Calculated electron affinity, minimum direct gap and ionisation energy of films with (11-20) faces

The table holds electron affinity, minimum direct gap and ionisation energy for 7 films with (11-20) faces. The values come from PBE calculations run in the unnamed plane-wave code.

| crystal | crystal structure | film | electron affinity (eV) | minimum direct gap (eV) | ionisation energy (eV) |
|---|---|---|---|---|---|
| SiGe3(11-20) | R3m | 10.0 Å, H-capped | 3.59 | 1.04 | 4.5 |
| Al2BiAs(11-20) | P3m1 | 6.4 Å | 4.38 | 0.60 | 4.7 |
| Si5Ge(11-20) | P3m1 | 5.9 Å, H-capped | 3.33 | 1.51 | 4.8 |
| Ga5As2P3(11-20) | R3m | 7.9 Å | 4.00 | 1.57 | 5.2 |
| CaSb2O6(11-20) | P-31m | 5.3 Å | 4.75 | 2.13 | 6.9 |
| SnPb4Te2Se3(11-20) | R3m | 6.7 Å | 3.97 | 0.65 | 4.6 |
| GaIn4Sb5(11-20) | R3m | 9.3 Å | 3.86 | 0.72 | 4.6 |

Of all entries, CaSb2O6(11-20) has the highest ionisation energy, at 6.9 eV, and SiGe3(11-20) the lowest, at 4.5 eV. On the whole, sorting by ionisation energy also sorts by minimum direct gap, with some departures. The tendency fails for Al2BiAs(11-20) and SiGe3(11-20). Although Al2BiAs(11-20) has the higher ionisation energy (4.7 eV against 4.5 eV), its minimum direct gap is smaller (0.60 eV against 1.04 eV).